I ran PBEsol+D3(BJ) calculations in GPAW on 8 films with (11-20) faces that contain arsenic, and the table below collects their ionisation energy and minimum direct gap. The crystal structures were relaxed beforehand with PBE.

```
crystal,crystal structure,film,ionisation energy (eV),minimum direct gap (eV)
Al2SbAs(11-20),R3m,8.5 Å,5.105,1.280
AlInAs2(11-20),R3m,8.4 Å,5.211,1.212
HgGeAsN(11-20),P3m1,7.7 Å,5.237,1.070
In2AsP(11-20),R3m,6.4 Å,5.102,0.863
In2SbAs(11-20),P3m1,9.0 Å,4.944,0.859
AlBAs2(11-20),R3m,9.3 Å,4.846,0.840
Ga2InSb2As(11-20),P3m1,8.8 Å,4.756,0.740
GaInSbAs(11-20),R3m,6.6 Å,4.833,0.462
```

On the whole, the ionisation energy follows the minimum direct gap: a larger minimum direct gap mostly comes with a higher ionisation energy. Al2SbAs(11-20) and HgGeAsN(11-20) do not fit the tendency. With 1.280 eV against 1.070 eV, Al2SbAs(11-20) has the larger minimum direct gap, while its ionisation energy of 5.105 eV is lower than the 5.237 eV of HgGeAsN(11-20). Of all entries, Al2SbAs(11-20) shows the largest minimum direct gap, 1.280 eV. At the other end is GaInSbAs(11-20), with 0.462 eV. The 3 crystals that contain aluminium have a mean minimum direct gap of 1.111 eV. The others average 0.799 eV.